### Crystals of space group P6_3mc, calculated minimum direct gaps

Calculated values (HSE06+D3(BJ), VASP) of the minimum direct gaps are tabulated for 6 crystals of space group P6_3mc. Geometries: relaxed earlier with r2SCAN+D3(BJ). Values of mean atomic mass follow directly from the chemical formula.

<table>
<tr><th>crystal</th><th>mean atomic mass (u)</th><th>minimum direct gap (eV)</th></tr>
<tr><td>AlSe</td><td>53</td><td>2.979</td></tr>
<tr><td>WSe2</td><td>114</td><td>1.986</td></tr>
<tr><td>GaInS2</td><td>62</td><td>2.006</td></tr>
<tr><td>GaSe</td><td>74</td><td>1.874</td></tr>
<tr><td>InSe</td><td>97</td><td>1.173</td></tr>
<tr><td>SnS2</td><td>61</td><td>2.419</td></tr>
</table>

The minimum direct gap of AlSe, 2.979 eV, is the largest minimum direct gap in the table. At the other end stands InSe with 1.173 eV. A larger minimum direct gap tends to go with a lower mean atomic mass, though not in every case. An exception is WSe2: its minimum direct gap is larger than that of GaSe (1.986 eV against 1.874 eV), yet its mean atomic mass is higher (114 u against 74 u). A steady fall in the minimum direct gap is found down the group in AlSe 2.979 eV, GaSe 1.874 eV, InSe 1.173 eV. WSe2 and GaInS2 have nearly the same minimum direct gap (1.986 eV and 2.006 eV) but clearly different mean atomic masses (114 u and 62 u).